### Crystals of two elements: effective hole mass and elastic constant C11

Scope: 10 crystals of two elements. Quantities: effective hole mass and elastic constant C11. All were calculated with r2SCAN+D3(BJ) in VASP 6.6.1.

```
crystal,hole mass (mₑ),C11 (GPa)
HSe (P4_12_12),1.673,15.7
SI2 (rutile),1.057,11.2
HgI (I4/mmm),0.587,15.8
PI3 (P6_3),1.833,17.5
SiS2 (CdI2 type),0.497,218.4
SeI2 (rutile),1.326,10.7
As2O3 (Fd-3m),3.217,26.1
HgCl (I4/mmm),1.228,22.6
Bi2O3 (Fd-3m),3.237,64.8
SiS2 (P4_2/nmc),0.974,192.6
```

- The elastic constant C11 of SiS2 (CdI2 type) is the highest in the set (218.4 GPa). The elastic constant C11 of SeI2 is the lowest (10.7 GPa).
- Knowing the elastic constant C11 of a crystal in this table does not help predict its effective hole mass.
- Mean elastic constant C11: 140.7 GPa for the 3 crystals that contain sulfur, 24.7 GPa for the rest.